### Calculated lattice parameter b and band gap of crystals of space group Pm that contain nitrogen

The table lists the lattice parameter b and band gap of 10 crystals of space group Pm that contain nitrogen, calculated with LDA in GPAW.

```
crystal    b (Å)  band gap (eV)
KTlH4N2     3.50           0.80
YAlGa2N4    3.29           1.35
Ge3Sn3N8    3.23           0.89
Hf3Ge3N8    3.25           1.49
Al3InN4     3.18           2.28
Al2GaInN4   3.20           1.85
RbKH4N2     3.68           2.12
Si3Ge3N8    2.99           3.42
SiGe5N8     3.04           2.65
ScAl2GaN4   3.20           3.33
```

RbKH4N2 had the largest lattice parameter b, 3.68 Å, and Si3Ge3N8 the smallest, 2.99 Å. Crystals with a larger band gap mostly had a smaller lattice parameter b. One exception was RbKH4N2: its band gap was larger than that of Ge3Sn3N8 (2.12 eV against 0.89 eV), yet its lattice parameter b was larger (3.68 Å against 3.23 Å). Taken as a group, the 4 crystals that contain germanium averaged 3.13 Å in lattice parameter b, the remaining ones 3.34 Å.